Listed below are 8 crystals that contain tellurium together with their bulk modulus and Poisson's ratio, as calculated with PET-MAD-S 1.6 in UPET.

```
crystal        structure  bulk modulus (GPa)  Poisson's ratio
AlGaCu2Te4           I-4                  52             0.30
HgZnTe2             P3m1                  42             0.35
Cs2Na2TeS           P4mm                  18             0.27
NaSc2AgTeSe3        Pmmm                  79             0.29
Cd2Sn2Te3Se         C2/m                  45             0.29
Ga2TeSeS              Cc                  30             0.22
ZnAu2GeTe2Se2         P1                  21             0.28
SnPb3Te2Se2          R3m                  41             0.28
```

On the whole, the bulk modulus is higher in crystals whose Poisson's ratio is higher, although not in every case. A counterexample is provided by HgZnTe2 and NaSc2AgTeSe3. With a Poisson's ratio of 0.35, HgZnTe2 lies above NaSc2AgTeSe3 at 0.29, but its bulk modulus, at 42 GPa, is lower than the 79 GPa found for NaSc2AgTeSe3. The Poisson's ratio spans a range from 0.22 for Ga2TeSeS to 0.35 for HgZnTe2.